The mean nearest-neighbour distance and surface energy of 10 films with (100) faces are given in the table below. None of these values is measured: each was calculated with SevenNet-0 in SevenNet 0.13.0.

| crystal | crystal structure | film | mean nearest-neighbour distance (Å) | surface energy (J/m²) |
|---|---|---|---|---|
| TiSiGe(100) | C2/c | 8.5 Å | 2.593 | 1.0 |
| CaRuO3(100) | Pnma | 8.3 Å | 2.023 | 1.0 |
| TaNi3(100) | Pmmn | 4.2 Å | 2.463 | 1.8 |
| Na5Br4Cl(100) | I4/mmm | 4.2 Å | 2.790 | 0.2 |
| FeS2(100) | Pnnm | 4.4 Å | 2.149 | 1.7 |
| PdPtSi2(100) | Pmn2_1 | 7.1 Å | 2.391 | 0.9 |
| Al3Ga2As5(100) | Imm2 | 8.1 Å | 2.448 | 0.6 |
| LaScSi(100) | I4/mmm | 6.5 Å | 2.942 | 1.0 |
| NbAl3(100) | I4/mmm | 5.7 Å | 2.717 | 1.5 |
| SrHfO3(100) | Pnma | 5.8 Å | 2.086 | 1.0 |

In this table there is no clear relationship between the surface energy and the mean nearest-neighbour distance.